For 20 crystals of three elements, the effective hole mass, minimum direct gap and effective electron mass were calculated with r2SCAN, using the unnamed plane-wave code. The results are collected in the table that follows. Before these calculations, the structures were relaxed with a different method, PBEsol. The mean atomic mass in the table is not a result of the calculations. It follows directly from the chemical formula.

| crystal | hole mass (mₑ) | minimum direct gap (eV) | electron mass (mₑ) | mean atomic mass (u) |
|---|---|---|---|---|
| CdPb3Te4 (R-3m) | 0.22 | 1.05 | 0.1 | 155.6 |
| ZnCdTe2 (P3m1) | 0.31 | 1.36 | 0.1 | 108.2 |
| ZrHf3Se8 (Amm2) | 0.30 | 0.61 | 0.5 | 104.9 |
| SrAgAs (P4_2/mmc) | 0.59 | 0.95 | 0.2 | 90.1 |
| GaBiS3 (R3c) | 0.54 | 1.18 | 1.3 | 75.0 |
| ZrHf2N4 (R3m) | 0.64 | 1.31 | 0.3 | 72.0 |
| Hf3Si3N8 (P-6) | 3.46 | 2.81 | 0.4 | 52.3 |
| SiSn3O8 (C2) | 2.25 | 2.70 | 0.3 | 42.7 |
| Zr4SO7 (Pmm2) | 1.19 | 2.13 | 0.9 | 42.4 |
| Zr4GeO10 (R-3m) | 1.43 | 2.89 | 3.9 | 39.8 |
| Ba2ZnH6 (I4/mmm) | 0.36 | 3.05 | 0.5 | 38.5 |
| Zr4TiO10 (R-3m) | 0.87 | 2.54 | 3.2 | 38.2 |
| AlGa4N5 (R3m) | 0.48 | 2.52 | 0.2 | 37.6 |
| Si2SnC3 (Imm2) | 0.57 | 1.49 | 0.3 | 35.2 |
| SnSiO4 (P2) | 5.63 | 2.84 | 0.5 | 35.1 |
| SiGe3O8 (C2) | 2.78 | 4.45 | 0.5 | 31.2 |
| V2ZnO6 (C2) | 2.48 | 2.95 | 3.7 | 29.3 |
| Mg3Zn2O5 (R-3m) | 1.23 | 3.12 | 0.4 | 28.4 |
| Ti3CO8 (R3m) | 1.78 | 3.21 | 1.3 | 23.6 |
| SiC3O8 (C2) | 1.81 | 7.64 | 2.3 | 16.0 |

The largest effective hole mass in the table belongs to SnSiO4 (5.63 mₑ), the smallest to CdPb3Te4 (0.22 mₑ). Crystals with a larger minimum direct gap tend, on the whole, to have a larger effective hole mass as well. One departure from the rule concerns Ba2ZnH6 and Zr4SO7. Although Ba2ZnH6 has the larger minimum direct gap (3.05 eV, compared with 2.13 eV), its effective hole mass of 0.36 mₑ is smaller than the 1.19 mₑ of Zr4SO7.